The table below lists the calculated volume per atom and shear modulus of 6 elemental crystals, obtained with rev-vdW-DF2 in Quantum ESPRESSO.

| crystal | structure | volume per atom (Å³) | shear modulus (GPa) |
|---|---|---|---|
| C | diamond | 5.699 | 516.85 |
| Au | fcc | 17.516 | 20.50 |
| Ge | diamond | 23.246 | 43.29 |
| Se | P3_121 | 25.598 | 15.80 |
| Se | P3_221 | 25.606 | 15.80 |
| Se | R-3 | 26.433 | 11.76 |

Next, set shear modulus against volume per atom. On the whole, the crystals with a higher shear modulus are those with a smaller volume per atom. Ge runs against this trend. Its shear modulus is higher than that of Au (43.29 GPa against 20.50 GPa), yet its volume per atom is larger (23.246 Å³ against 17.516 Å³). Of all entries, C shows the highest shear modulus (516.85 GPa), while Se (R-3) shows the lowest (11.76 GPa).